The table lists the Debye temperature and shear modulus of 13 crystals that contain boron. All values were calculated with MACE-MPA-0 in MACE.

| crystal | elastic Debye temperature (K) | shear modulus (GPa) |
|---|---|---|
| GaB3Sb3P (R3m) | 320.3 | 35.8 |
| MgGe2B2 (Pnnm) | 419.5 | 41.1 |
| ScAlB2N4 (P1) | 628.4 | 49.3 |
| BPO4 (I-4) | 701.0 | 60.9 |
| Co2PdB (Pnma) | 411.2 | 67.0 |
| Co2NiB (Pnma) | 529.8 | 93.0 |
| Lu2Co5RuB4 (Cmmm) | 485.7 | 105.3 |
| FeCoNi2B2 (Fmm2) | 613.3 | 115.9 |
| Co4W4B2AsP (Pm) | 451.2 | 123.5 |
| Mn3B (Cmcm) | 646.2 | 131.4 |
| Fe6CoNiB8 (C2) | 767.8 | 152.4 |
| MnFe3B4 (Pm) | 794.5 | 162.3 |
| Fe3CoB4 (Imm2) | 801.3 | 166.9 |

The highest Debye temperature belongs to Fe3CoB4, with 801.3 K. The lowest Debye temperature belongs to GaB3Sb3P, with 320.3 K. The Debye temperature and the shear modulus tend to rise together. A crystal with a higher Debye temperature usually has a higher shear modulus too. BPO4 does not fit the trend when compared with Co4W4B2AsP. It has the higher Debye temperature of the two (701.0 K and 451.2 K). However, its shear modulus is lower (60.9 GPa and 123.5 GPa). Taking only the 4 crystals that contain iron, the mean Debye temperature is 744.2 K. Taking all the others, it is 510.4 K.